**Crystals that contain osmium: volume per atom and density**

The following table collects the calculated volume per atom and density of 10 crystals that contain osmium. The calculations were carried out in the unnamed plane-wave code at the PBE level. No calculation enters the mean atomic mass, which is given by the formula of each crystal.

```
crystal       structure  volume per atom (Å³)  density (g/cm³)  mean atomic mass (u)
Yb2OsP6           Fm-3m                 17.64              7.6                  80.2
OsH            wurtzite                  8.89             17.9                  95.6
OsH           rock salt                  8.25             19.2                  95.6
LaRu2OsSi2       P4/mmm                 20.38              8.0                  97.9
Cu2Os       cubic Laves                 12.40             14.2                 105.8
NaOs               R-3m                 16.48             10.7                 106.6
Sr3Os        Cu3Au type                 31.29              6.0                 113.3
Sr3Os            I4/mmm                 30.72              6.1                 113.3
Os2SbI5          P6/mmm                 33.31              7.1                 142.1
BaOs2            P6/mmm                 20.54             14.0                 172.6
```

- A higher density goes, as a rule, with a smaller volume per atom.
- The tendency does not hold for BaOs2 and Yb2OsP6. With a density of 14.0 g/cm³, BaOs2 exceeds Yb2OsP6 (7.6 g/cm³), but the volume per atom of BaOs2, 20.54 Å³, is larger than that of Yb2OsP6, 17.64 Å³.
- Density equals mean atomic mass over volume per atom. For BaOs2 the mean atomic mass is 172.6 u, for Yb2OsP6 it is 80.2 u, and the heavier atoms of BaOs2 more than compensate for its larger volume per atom. That is why BaOs2 is the denser crystal.
- The volume per atom ranges from 8.25 Å³ for OsH (rock salt) to 33.31 Å³ for Os2SbI5.